**Table of ionisation energy, minimum direct gap and electron affinity, films with (110) faces**

For 21 films with (110) faces, the ionisation energy, minimum direct gap and electron affinity were calculated in VASP 6.6.1 with r2SCAN. The results are tabulated here. All structures had been relaxed with PBE prior to the calculations.

| crystal | crystal structure | film | ionisation energy (eV) | minimum direct gap (eV) | electron affinity (eV) |
|---|---|---|---|---|---|
| ScAlN2(110) | P4/mmm | 6.5 Å | 3.766 | 1.7 | 2.095 |
| CaO(110) | rock salt | 10.2 Å | 3.794 | 2.7 | 1.091 |
| BaS(110) | rock salt | 9.1 Å | 4.056 | 2.6 | 1.540 |
| Sc3In2N5(110) | I4/mmm | 4.6 Å | 4.180 | 0.9 | 3.389 |
| Si(110) | diamond | 17.4 Å, H-capped | 4.799 | 1.1 | 3.720 |
| Ba2CaMoO6(110) | Fm-3m | 6.0 Å | 4.929 | 3.0 | 2.115 |
| MgO(110) | rock salt | 6.0 Å | 4.946 | 2.5 | 2.441 |
| PbTe(110) | rock salt | 9.3 Å | 4.983 | 1.3 | 3.777 |
| PbS(110) | rock salt | 4.3 Å | 5.022 | 2.2 | 2.952 |
| Na2HgO2(110) | I4/mmm | 9.8 Å | 5.052 | 2.3 | 2.818 |
| AlSb(110) | zinc blende | 15.4 Å | 5.066 | 1.5 | 4.236 |
| InAs(110) | zinc blende | 17.5 Å | 5.090 | 0.6 | 4.489 |
| Rb2BrCl(110) | P4/mmm | 5.8 Å | 5.708 | 4.7 | 1.012 |
| GaN(110) | zinc blende | 8.0 Å | 5.963 | 1.9 | 4.219 |
| TiSnS4(110) | Imma | 5.1 Å | 6.299 | 1.1 | 5.157 |
| ZnS(110) | zinc blende | 3.9 Å | 6.396 | 3.3 | 3.104 |
| BaCl2(110) | fluorite | 15.5 Å | 6.485 | 5.5 | 0.952 |
| BN(110) | zinc blende | 9.0 Å | 6.912 | 3.3 | 4.013 |
| KBH4(110) | F-43m | 4.7 Å | 7.034 | 6.3 | 0.775 |
| SrCa2Br2F4(110) | – | 10 Å, Br at the surface | 7.953 | 4.7 | 3.275 |
| K2SiF6(110) | Fm-3m | 11.7 Å | 8.791 | 7.8 | 1.015 |

Where the electron affinity is larger, the minimum direct gap is usually smaller. BN(110) runs against this: its electron affinity is larger than that of ScAlN2(110) (4.013 eV against 2.095 eV), yet its minimum direct gap is larger (3.3 eV against 1.7 eV).